## Crystals of three elements and their calculated formation energy, density, volume per atom and net spin moment per atom

Listed here are 7 crystals of three elements together with their formation energy, density, volume per atom and net spin moment per atom, which were computed with SCAN+rVV10 using VASP 6.6.1.

| crystal | formation energy (eV/atom) | density (g/cm³) | volume per atom (Å³) | net moment per atom (μB) |
|---|---|---|---|---|
| FeCo2Ni (P2/m) | −0.076 | 8.955 | 10.773 | 1.8 |
| FeNiPd2 (P2/m) | −0.082 | 10.300 | 13.194 | 1.2 |
| FeNiPt2 (P2/m) | −0.283 | 15.887 | 13.188 | 1.2 |
| SmB5C (P4mm) | −0.337 | 5.385 | 9.534 | 0.8 |
| HfVF6 (Fm-3m) | −3.738 | 4.357 | 16.360 | 0.4 |
| MgTiPt2 (P4/mmm) | −1.153 | 12.914 | 14.862 | 0.1 |
| BiFeO3 (R3c) | −1.505 | 8.503 | 12.218 | 0.0 |

- The net spin moment per atom is largest for FeCo2Ni, at 1.8 μB, and smallest for BiFeO3, at 0.0 μB.
- In general, a larger net spin moment per atom goes along with a higher formation energy in this set.
- This is not without exceptions. HfVF6, whose net spin moment per atom of 0.4 μB is larger than that of MgTiPt2 (0.1 μB), has a formation energy of −3.738 eV/atom, which is lower than the −1.153 eV/atom of MgTiPt2.
- Among the 3 crystals that contain nickel, the net spin moment per atom averages 1.4 μB, whereas the others give a mean of 0.3 μB.